Calculated volume per atom and density of crystals with the half-Heusler structure

Take 9 crystals with the half-Heusler structure. Their volume per atom and density, as listed below, were obtained from PET-OMat-S calculations in UPET 0.3.1. The mean atomic mass is not a calculated result. It follows directly from the formula.

| crystal | volume per atom (Å³) | mean atomic mass (u) | density (g/cm³) |
|---|---|---|---|
| ScPtBi | 23.2 | 150 | 10.71 |
| MgAuSn | 23.1 | 113 | 8.15 |
| CuAgSn | 19.8 | 97 | 8.12 |
| InCuSn | 22.0 | 99 | 7.48 |
| TiFeSn | 18.1 | 74 | 6.80 |
| GaAgSi | 19.0 | 69 | 5.99 |
| LiCuS | 14.2 | 34 | 3.98 |
| MgZnSi | 19.0 | 39 | 3.44 |
| LiAlSi | 17.4 | 21 | 1.97 |

ScPtBi has the highest density here, 10.71 g/cm³. LiAlSi has the lowest, 1.97 g/cm³. Now compare the mean atomic mass with the density. Crystals whose mean atomic mass is higher mostly have a higher density too. This is a tendency, not a strict rule. Compare InCuSn with CuAgSn. The mean atomic mass is 99 u for InCuSn and 97 u for CuAgSn. The density is 7.48 g/cm³ for InCuSn and 8.12 g/cm³ for CuAgSn. So here the trend breaks, since the density of InCuSn is lower. InCuSn is the less dense of the two. This is despite its heavier atoms. The whole reason is volume: 22.0 Å³ per atom for InCuSn, 19.8 Å³ for CuAgSn. Density is mean atomic mass over volume per atom.